Here you will find 6 point defects in crystals that contain sulfur, each with its substitution energy, maximum atomic spin moment and maximum gap near the Fermi level. None of these values are measured. They come from r2SCAN+rVV10 calculations run in VASP.

```
crystal  crystal structure                      defect  substitution energy (eV)  max. spin moment of an atom (μB)  max. gap near the Fermi level (eV)
MnPS3                 C2/m  Co-doped, cell of 30 atoms                       1.5                             4.371                                0.85
HfS2             CdI2 type  Mn-doped, cell of 27 atoms                       3.7                             3.200                                0.73
Sb2S3                 Pnma   V-doped, cell of 40 atoms                      -1.2                             1.921                                0.54
SnS2                P6_3mc  Au-doped, cell of 54 atoms                       2.3                             0.208                                0.44
PdGeS3                C2/m  Bi-doped, cell of 30 atoms                       1.7                             0.223                                0.44
ZrS2             CdI2 type   W-doped, cell of 27 atoms                       4.5                             1.209                                0.36
```

The maximum atomic spin moment ranges from 0.208 μB for Au-doped SnS2 to 4.371 μB for Co-doped MnPS3. As a rule, the maximum gap near the Fermi level is larger where the maximum atomic spin moment is larger. This is a tendency, not a strict law. W-doped ZrS2 and Au-doped SnS2 are an example where the tendency fails: the maximum atomic spin moment of W-doped ZrS2 is larger (1.209 μB against 0.208 μB), and still its maximum gap near the Fermi level, 0.36 eV, is smaller than the 0.44 eV found for Au-doped SnS2. Keep in mind that the defects are neutral and that their energies refer to exchange of atoms with the pure elements.